## Computed values for films with (11-20) faces: band gap, ionisation energy and electron affinity

For 8 films with (11-20) faces, the band gap, ionisation energy and electron affinity were calculated with HSE06@PBE using GPAW 26.7.0, and the results are collected in the following table. The crystal structures were relaxed beforehand with a different method, PBEsol.

```
crystal	crystal structure	film	band gap (eV)	ionisation energy (eV)	electron affinity (eV)
SnC(11-20)	wurtzite	3.6 Å, H-capped	4.58	5.994	1.42
GaInS3(11-20)	R3c	6.4 Å	2.04	6.855	4.82
LaAgF4(11-20)	R-3m	4.1 Å	5.46	8.060	2.60
ZnCdTe2(11-20)	R3m	6.6 Å	2.25	5.669	3.42
Al2CS(11-20)	R3m	6.9 Å	1.98	5.419	3.44
AlBN2(11-20)	R3m	8.5 Å	3.77	5.945	2.17
Sn2PbTe2Se(11-20)	P3m1	6.6 Å	0.65	4.561	3.91
SrCdF4(11-20)	R-3m	7.9 Å	6.13	8.375	2.24
```

Among the crystals in the table, GaInS3(11-20) has the largest electron affinity, at 4.82 eV, and SnC(11-20) the smallest, at 1.42 eV. The electron affinity and the band gap tend to move in opposite directions: most crystals with a larger electron affinity have a smaller band gap. A case that does not fit is that of LaAgF4(11-20) and AlBN2(11-20). The electron affinity is 2.60 eV for LaAgF4(11-20) and 2.17 eV for AlBN2(11-20), and the band gap is 5.46 eV and 3.77 eV, so the crystal with the larger electron affinity here has the larger band gap. The same kind of departure appears when SrCdF4(11-20) is compared with SnC(11-20). At 2.24 eV, the electron affinity of SrCdF4(11-20) is larger than that of SnC(11-20), which is 1.42 eV, but the band gap of SrCdF4(11-20), at 6.13 eV, is larger than the value of 4.58 eV for SnC(11-20).